The table lists 8 crystals of space group P6_3mc with their maximum zone-centre phonon frequency without LO shift, elastic constant C11, shear modulus and bulk modulus. All values were calculated with MACE-MPA-0 in MACE.

```
crystal     max. phonon at Γ, no LO shift (cm⁻¹)  C11 (GPa)  shear modulus (GPa)  bulk modulus (GPa)
ZrAlWC                                       470        262                   84                 154
LuPdGe                                       198        188                   39                 112
TiAlMoC                                      598        337                  106                 196
SnC                                          509        199                   48                 128
MoSiC2                                       659        297                   89                 167
Ti2Cr2AlN3                                   515        308                  107                 191
LiZnGe                                       275        103                   17                  47
SrIn2SbP                                     201         64                   20                  39
```

As a rule, a higher bulk modulus comes with a higher shear modulus. The trend is clear but not strict. Against the trend, the shear modulus of TiAlMoC is lower than that of Ti2Cr2AlN3, at 106 GPa against 107 GPa. This holds although the bulk modulus of TiAlMoC is higher, at 196 GPa against 191 GPa. Split the table by whether the crystals contain aluminium. The 3 that do have a mean shear modulus of 99 GPa. The others average 43 GPa.